Calculations with LDA in Quantum ESPRESSO 7.5 give the maximum atomic spin moments shown here. The set holds 14 crystals that contain gallium. Each crystal structure was first relaxed with PBEsol, then used in these calculations. The formula fixes the mean atomic mass. It is not an output of the calculations.

| crystal | mean atomic mass (u) | max. spin moment of an atom (μB) |
|---|---|---|
| GaCoCuRu (P4mm) | 73 | 1.1 |
| MnGa2SiO6 (P-6m2) | 32 | 3.1 |
| Cr2AlGaO6 (R3) | 30 | 2.4 |
| GaFe2Au (Heusler) | 95 | 2.2 |
| GaFe2Co (Heusler) | 60 | 1.9 |
| Mn2GaCo4Si (P4/mmm) | 55 | 2.8 |
| V2AlGaO6 (R3) | 29 | 1.0 |
| Mn2GaNiN (P4/mmm) | 50 | 1.3 |
| MnGaCo2 (Heusler) | 61 | 2.5 |
| GaFe (P2_13) | 63 | 1.8 |
| GaCo2NiN (P4/mmm) | 52 | 0.6 |
| GaFe3C (Pm-3m) | 50 | 0.9 |
| AlGaCo2Cu2Ru2 (P4mm) | 68 | 1.0 |
| La2MnGa6 (Fm-3m) | 83 | 2.3 |

Knowing the maximum atomic spin moment of a crystal here does not help predict its mean atomic mass. Compare the two ends. MnGa2SiO6 shows the largest maximum atomic spin moment, 3.1 μB. GaCo2NiN shows the smallest maximum atomic spin moment, 0.6 μB.